For each of 13 films that contain arsenic, the table gives the electron affinity, band gap and ionisation energy, computed with r2SCAN+D3(BJ) using the VASP 6.6.1 code. The structures used here come from an earlier relaxation with r2SCAN, a different method from the one used for the values.

| crystal | crystal structure | film | electron affinity (eV) | band gap (eV) | ionisation energy (eV) |
|---|---|---|---|---|---|
| AlGaSbAs(11-20) | R3m | 6.3 Å | 4.8 | 0.4 | 5.2 |
| In2SbAs(11-20) | R3m | 6.7 Å | 4.4 | 0.6 | 5.0 |
| Ga2InSbAs2(11-20) | P3m1 | 6.4 Å | 4.6 | 0.6 | 5.1 |
| AlIn2Sb2As(010) | Imm2 | 19.8 Å | 4.1 | 0.7 | 4.8 |
| InAs(110) | zinc blende | 6.5 Å | 4.4 | 0.7 | 5.1 |
| GaIn2SbAs2(010) | Imm2 | 12.9 Å | 3.9 | 0.8 | 4.7 |
| AlGa2As3(11-20) | P3m1 | 10.0 Å | 4.2 | 1.1 | 5.3 |
| AlAs(110) | zinc blende | 14.1 Å | 4.4 | 1.2 | 5.6 |
| Al4SbAs2P(11-20) | P3m1 | 10.2 Å | 3.8 | 1.4 | 5.2 |
| Ga3In2As4P(11-20) | R3m | 8.2 Å | 3.8 | 1.4 | 5.3 |
| Al3GaIn2As3P3(010) | Cm | 18.2 Å | 4.0 | 1.5 | 5.5 |
| Al2GaSb2As(100) | Imm2 | 4.3 Å | 3.6 | 1.8 | 5.4 |
| Al5SbAs3P(010) | Cm | 4.1 Å | 3.6 | 2.3 | 5.9 |

No crystal in the table has a band gap above that of Al5SbAs3P(010), which comes to 2.3 eV, and none falls below that of AlGaSbAs(11-20), at 0.4 eV. As a loose trend, the electron affinity is smaller in those crystals whose band gap is larger. The comparison of AlAs(110) with AlIn2Sb2As(010) goes against the trend. With 1.2 eV to 0.7 eV, AlAs(110) has the larger band gap, but with 4.4 eV to 4.1 eV, its electron affinity is the larger of the two. A mean band gap of 1.6 eV for the 4 crystals that contain phosphorus compares with 0.9 eV for all the others.